The table below lists the maximum gap near the Fermi level and maximum atomic spin moment of 10 point defects in crystals that contain silicon. All values were calculated with PBEsol in GPAW. The calculations were performed on crystal structures previously relaxed with PBE.

```
crystal      crystal structure                                      defect  max. gap near the Fermi level (eV)  max. spin moment of an atom (μB)
ZnSiN2                    P3m1  N vacancy (next to 1 Si), cell of 35 atoms                               0.587                             0.141
Si3N4                    I-43d                   V-doped, cell of 28 atoms                               1.430                             0.908
TiPtSi            half-Heusler                                    12.5% Mn                               0.241                             3.330
Si2N2O                  Cmc2_1                  Ge-doped, cell of 40 atoms                               2.722                             0.204
Cs3La3Si2I4                 Cc                  Hf-doped, cell of 24 atoms                               0.294                             0.172
Si3SnC4                  P-43m           Sn interstitial, cell of 33 atoms                               0.807                             0.000
SiGeO4                      C2                   P-doped, cell of 36 atoms                               1.805                             0.327
SiO2                        C2                  Ag-doped, cell of 24 atoms                               4.063                             0.214
Si3SnO8                   P2/m                                     6.25% N                               1.783                             0.282
Si2GeN4                     Cc                  Al-doped, cell of 28 atoms                               3.254                             0.042
```

The maximum atomic spin moment does not follow the maximum gap near the Fermi level in any clear way across this set. Of the crystals in the table, 4 contain oxygen. Their mean maximum gap near the Fermi level is 2.593 eV, while the remaining crystals average 1.102 eV. The largest maximum gap near the Fermi level in the table belongs to Ag-doped SiO2 (4.063 eV), and the smallest belongs to TiPtSi with 12.5% Mn (0.241 eV).